# Calculated mean nearest-neighbour distance and density of states near the Fermi level for crystals that contain indium

The table below lists the mean nearest-neighbour distance and density of states near the Fermi level of 13 crystals that contain indium, calculated with r2SCAN in the unnamed code.

| crystal | structure | mean nearest-neighbour distance (Å) | DOS within 0.2 eV of the Fermi level (states/eV per atom) |
|---|---|---|---|
| InAgAuSn | P3m1 | 2.826 | 0.32 |
| AlIn | Fd-3m | 3.045 | 0.45 |
| In3Cu2Ag2Sn | Pmm2 | 2.700 | 0.30 |
| LaInPt | P-62m | 2.956 | 0.67 |
| InAg4Sn2Sb | I4/mmm | 2.848 | 0.46 |
| LiInAuSn | F-43m | 2.983 | 0.43 |
| InSn | CsCl type | 3.272 | 0.52 |
| In3Sn | Cmmm | 3.311 | 0.42 |
| InNi3N | Pm-3m | 2.078 | 0.32 |
| LaInSb | I4_1md | 3.047 | 0.38 |
| Be3In | P-6m2 | 2.392 | 0.30 |
| In2CuAg4Pd | Pmm2 | 2.809 | 0.30 |
| TaInS2 | P6_3/mmc | 2.563 | 0.37 |

Although the mean nearest-neighbour distance of LaInPt, 2.956 Å, is close to that of LiInAuSn, 2.983 Å, the density of states near the Fermi level of the two is clearly different: 0.67 states/eV per atom against 0.43 states/eV per atom. We can see a general tendency here: where the mean nearest-neighbour distance is larger, the density of states near the Fermi level is mostly higher as well. In3Sn is one case that doesn't fit. Its mean nearest-neighbour distance of 3.311 Å is larger than the 2.956 Å of LaInPt. Its density of states near the Fermi level of 0.42 states/eV per atom is lower than the 0.67 states/eV per atom of LaInPt. A further exception appears when we compare LaInSb with InAg4Sn2Sb. Although LaInSb has a larger mean nearest-neighbour distance than InAg4Sn2Sb, 3.047 Å as opposed to 2.848 Å, its density of states near the Fermi level is lower, at 0.38 states/eV per atom compared with 0.46 states/eV per atom.